The table below lists effective hole mass and volume per atom for 7 crystals of space group Cm that contain tellurium, all calculated with PBEsol in the unnamed plane-wave code.

| crystal | hole mass (mₑ) | volume per atom (Å³) |
|---|---|---|
| Ga4Te2SeS3 | 0.507 | 25.939 |
| Mg2ZnHgTeS3 | 0.377 | 24.430 |
| Zn2CdTe2Se | 0.167 | 27.811 |
| ZnCd3Te2SeS | 0.158 | 28.509 |
| ZnCd2Te3 | 0.155 | 31.951 |
| Cd2TeSe | 0.127 | 31.034 |
| Al2GaCd3Sb3Te3 | 0.116 | 31.311 |

Crystals with a larger effective hole mass tend to have a smaller volume per atom. Ga4Te2SeS3 runs against this tendency: its effective hole mass of 0.507 mₑ is larger than that of Mg2ZnHgTeS3 (0.377 mₑ), yet its volume per atom, 25.939 Å³, is larger than the 24.430 Å³ of Mg2ZnHgTeS3. Among the 3 crystals that contain sulfur, the volume per atom averages 26.293 Å³. The remaining crystals average 30.527 Å³. In this set the volume per atom is largest for ZnCd2Te3 (31.951 Å³) and smallest for Mg2ZnHgTeS3 (24.430 Å³).